This table collects calculated formation energy and band gap for 7 crystals of space group P-4c2, obtained with PBEsol in GPAW. Mean atomic masses are taken from the formulas, while all other values are calculated. PBEsol usually underestimates band gaps compared with measurement.

| crystal | formation energy (eV/atom) | band gap (eV) | mean atomic mass (u) |
|---|---|---|---|
| Co2Pb3 | 0.3422 | 0.00 | 148 |
| Co2Sn3 | -0.0216 | 0.00 | 95 |
| Ga3Co2 | -0.1712 | 0.00 | 65 |
| Co2Si3 | -0.4129 | 0.00 | 40 |
| Os2Si3 | -0.4591 | 0.69 | 93 |
| Fe2Si3 | -0.5274 | 0.23 | 39 |
| Ru2Si3 | -0.6543 | 0.36 | 57 |

The highest formation energy in the table belongs to Co2Pb3 (0.3422 eV/atom), the lowest to Ru2Si3 (-0.6543 eV/atom). Crystals with a higher formation energy mostly have a smaller band gap, though not without exception. Os2Si3 has a higher formation energy than Fe2Si3 (-0.4591 eV/atom against -0.5274 eV/atom), yet its band gap is larger: 0.69 eV against 0.23 eV. A mean formation energy of -0.5134 eV/atom holds for the 4 crystals that contain silicon, and a mean of 0.0498 eV/atom for all others.